The following 11 crystals that contain zinc are listed with their minimum direct gaps, as calculated in CP2K with LDA. Geometry relaxation was done separately, with PBEsol. The column of mean atomic mass follows directly from each formula.

```
crystal      structure  mean atomic mass (u)  minimum direct gap (eV)
Mg2Zn3HgTe6       P3m1                 100.9                    0.547
ZnCd2HgS4           Cm                  77.4                    0.210
Zn6Te2SeS3        P3m1                  68.6                    0.221
ZnCd3S4           P3m1                  66.4                    1.000
MgZnSe2            R3m                  61.9                    1.399
Zn3SeS2           P31m                  56.5                    1.590
ZnCdSn2O6           R3                  51.1                    1.186
ZnCo2S4         spinel                  44.5                    0.596
MgZn3O4             Cm                  35.6                    1.191
K2CaZnF6        P4/mmm                  29.8                    5.590
ZnN2O6            Pa-3                  21.0                    3.370
```

K2CaZnF6 has the largest minimum direct gap in the table (5.590 eV), ZnCd2HgS4 the smallest (0.210 eV). As a tendency, mean atomic mass is lower in crystals whose minimum direct gap is larger. Compare MgZnSe2 and ZnCo2S4: minimum direct gap 1.399 eV against 0.596 eV, mean atomic mass 61.9 u against 44.5 u. Here the larger minimum direct gap comes with a mean atomic mass that is higher. The same departure occurs for Zn3SeS2 relative to MgZn3O4: with minimum direct gap at 1.590 eV against 1.191 eV, the mean atomic mass of Zn3SeS2 is higher, at 56.5 u against 35.6 u. Mean minimum direct gap: 0.723 eV for the 5 crystals that contain sulfur, 2.214 eV for the rest.